# Point defects in crystals that contain germanium: maximum shift of a host atom and defect formation energy

Listed below are 17 point defects in crystals that contain germanium with their maximum shift of a host atom and defect formation energy, all calculated in GPAW with PBEsol.

| crystal | crystal structure | defect | max. shift of a host atom (Å) | defect formation energy (eV) |
|---|---|---|---|---|
| CoGe | P2_13 | Co vacancy, cell of 31 atoms | 0.094 | 0.718 |
| HfGeO4 | Cmmm | Hf vacancy, −0.8% biaxial strain in the (010) plane, cell of 23 atoms | 0.218 | 15.384 |
| Ge3C | R3m | Ge vacancy (next to 1 C), cell of 27 atoms | 0.534 | -0.351 |
| Si5Ge3 | Cm | Si vacancy (site 1 of 5), cell of 31 atoms | 0.509 | 3.357 |
| Si4Ge5Sn | Imm2 | Sn-on-Ge antisite (site 1 of 5), cell of 30 atoms | 0.125 | 0.296 |
| BeGeTeC | I2_12_12_1 | Te vacancy, +3% biaxial strain in the (010) plane, cell of 31 atoms | 0.444 | 0.486 |
| Ge2SnTe2Se | P3m1 | Te interstitial, cell of 25 atoms | 2.057 | 2.594 |
| GeTe | Cm | Ge-on-Te antisite, −1.6% biaxial strain in the (10-10) plane, cell of 32 atoms | 0.314 | 1.087 |
| SiGe11 | P3m1 | Ge vacancy (site 4 of 11), cell of 35 atoms | 0.494 | 2.135 |
| Si5GeN8 | R-3m | H interstitial, cell of 29 atoms | 0.128 | 2.926 |
| GeBiTe2 | R-3m | Bi vacancy, cell of 27 atoms | 0.209 | -0.525 |
| Si4GeSn3 | P-43m | Si vacancy, cell of 31 atoms | 0.362 | 1.707 |
| Ge3N4 | P31c | N vacancy (site 3 of 4), cell of 27 atoms | 0.217 | 2.565 |
| Si2GeC | P3m1 | Cu interstitial, cell of 33 atoms | 0.673 | 1.675 |
| SiGe5N8 | I-4 | N vacancy (next to 2 Ge and 1 Si), cell of 27 atoms | 0.196 | 3.276 |
| SiGe3 | P-6m2 | H interstitial, cell of 33 atoms | 0.506 | 1.358 |
| Si5Ge | Imm2 | Ge interstitial, cell of 31 atoms | 0.173 | 3.377 |

Across these crystals, the defect formation energy gives no clear guide to the maximum shift of a host atom. The defect formation energy hardly separates the Te interstitial in Ge2SnTe2Se from the N vacancy in Ge3N4 (2.594 eV against 2.565 eV), while the maximum shift of a host atom does (2.057 Å against 0.217 Å). The largest maximum shift of a host atom is found for the Te interstitial in Ge2SnTe2Se and the smallest for the Co vacancy in CoGe, with 2.057 Å and 0.094 Å. The defects carry no charge, and the energies assume exchange of atoms with the pure elements.